### Calculated band gap, effective hole mass and effective electron mass of sheets that contain lead

For 6 sheets that contain lead, band gap, effective hole mass and effective electron mass were calculated with GPAW at the r2SCAN level, and the results are collected below.

```
crystal     band gap (eV)  hole mass (mₑ)  electron mass (mₑ)
PbCl2                 3.5            1.81                0.44
PbO                   3.2            1.70                0.42
PbBr2                 3.1            2.16                0.35
PbS                   2.1            0.19                0.17
Pb2SeS                1.8            0.17                0.16
Pb8TeSe3S4            1.7            0.30                0.19
```

As a rule, a larger band gap goes along with a larger effective electron mass in this table. Against this trend, PbS has a larger band gap than Pb8TeSe3S4 (2.1 eV and 1.7 eV), but its effective electron mass of 0.17 mₑ is smaller than the 0.19 mₑ of Pb8TeSe3S4. The largest band gap in the table belongs to PbCl2, at 3.5 eV, and the smallest to Pb8TeSe3S4, at 1.7 eV.